The table below gives the density, band gap and volume per atom of 9 crystals of space group R-3m that contain sulfur, all calculated with r2SCAN in GPAW 26.7.0.

| crystal | density (g/cm³) | band gap (eV) | volume per atom (Å³) |
|---|---|---|---|
| LaTlS2 | 5.8 | 2.32 | 29.4 |
| Rb4TeS | 3.1 | 2.16 | 45.4 |
| Ag4TeS | 7.3 | 0.00 | 22.4 |
| NaYS2 | 3.2 | 2.72 | 22.6 |
| LiScS2 | 2.7 | 1.90 | 18.0 |
| In2TeS | 6.2 | 0.00 | 26.0 |
| Cd2SeS | 6.5 | 0.22 | 21.5 |
| CsIrS2 | 6.3 | 0.00 | 25.7 |
| LiBiS2 | 5.4 | 1.74 | 21.6 |

There is a general tendency for the density to be lower in crystals with a larger band gap. One exception is LaTlS2: its band gap of 2.32 eV is larger than the 1.90 eV of LiScS2, but its density, 5.8 g/cm³, is higher than that of LiScS2, 2.7 g/cm³.